**Calculated Fermi velocity, density of states near the Fermi level, mean nearest-neighbour distance and density for crystals that contain lanthanum**

The table lists Fermi velocity, density of states near the Fermi level, mean nearest-neighbour distance and density for 13 crystals that contain lanthanum, calculated with r2SCAN+SOC in the unnamed plane-wave code.

```
crystal             mean Fermi velocity (×10⁵ m/s)  DOS within 0.2 eV of the Fermi level (states/eV per atom)  mean nearest-neighbour distance (Å)  density (g/cm³)
LaPd3 (Cu3Au type)                             7.9                                                        0.2                                2.971            10.26
LaAl (CsCl type)                               5.3                                                        0.3                                3.300             4.98
LaC2 (I4/mmm)                                  7.5                                                        0.3                                1.739             5.27
LaGa2 (P6/mmm)                                 5.2                                                        0.5                                2.768             6.44
LaIn (CsCl type)                               4.1                                                        0.5                                3.427             6.80
LaPd2 (P6/mmm)                                 4.6                                                        0.6                                2.817             8.62
LaCu2 (P6/mmm)                                 5.6                                                        0.6                                2.703             7.15
La2CuAu (P4/mmm)                               4.6                                                        0.8                                3.196             8.76
La2CuPd (P4/mmm)                               4.4                                                        0.9                                3.165             7.59
La2CuAg (P4/mmm)                               4.2                                                        0.9                                3.191             7.20
La2CdCu (P4/mmm)                               3.6                                                        0.9                                3.218             6.96
LaZn (CsCl type)                               4.1                                                        1.0                                3.252             6.41
ThLa (CsCl type)                               3.3                                                        2.1                                3.548             8.96
```

On the whole, Fermi velocity and density of states near the Fermi level move in opposite directions here: where the Fermi velocity is higher, the density of states near the Fermi level is mostly lower. The tendency does not hold for La2CuAu and LaIn. Although the Fermi velocity of La2CuAu is higher (4.6 ×10⁵ m/s compared with 4.1 ×10⁵ m/s), its density of states near the Fermi level of 0.8 states/eV per atom is higher than the 0.5 states/eV per atom of LaIn. Of all the entries, ThLa reaches the highest density of states near the Fermi level and LaPd3 the lowest, with 2.1 states/eV per atom and 0.2 states/eV per atom respectively.